This entry lists 10 crystals of three elements together with their effective electron mass and minimum direct gap, which I obtained from r2SCAN calculations in VASP 6.6.1. The crystal structures were relaxed beforehand with PBE, not with the method used here. The mean atomic mass is determined by the formula and is not a computed result.

| crystal | structure | electron mass (mₑ) | mean atomic mass (u) | minimum direct gap (eV) |
|---|---|---|---|---|
| B3PN2 | Imm2 | 0.3 | 15.2 | 0.97 |
| Na3NbO8 | I-42m | 2.6 | 24.2 | 3.27 |
| Si5SnC6 | P3m1 | 0.3 | 27.6 | 2.28 |
| Mg2Ga2O5 | P2_1/m | 0.3 | 29.8 | 3.11 |
| AlAsO3 | R3m | 0.7 | 30.0 | 4.91 |
| YAlO3 | R32 | 0.5 | 32.8 | 4.91 |
| YGaN2 | Cm | 0.3 | 46.7 | 2.30 |
| K3Cd2Cl7 | I4/mmm | 0.5 | 49.2 | 3.48 |
| Al6GaSb7 | R3m | 0.1 | 77.4 | 0.93 |
| Zn2TeSe | P3m1 | 0.1 | 84.3 | 0.92 |

I see the effective electron mass and the minimum direct gap rising together in most cases: a crystal with a larger effective electron mass usually has a larger minimum direct gap. Na3NbO8 does not fit this: its effective electron mass is larger than that of YAlO3 (2.6 mₑ against 0.5 mₑ), yet its minimum direct gap is smaller (3.27 eV against 4.91 eV). The 4 crystals that contain oxygen have a mean minimum direct gap of 4.05 eV, the others one of 1.81 eV.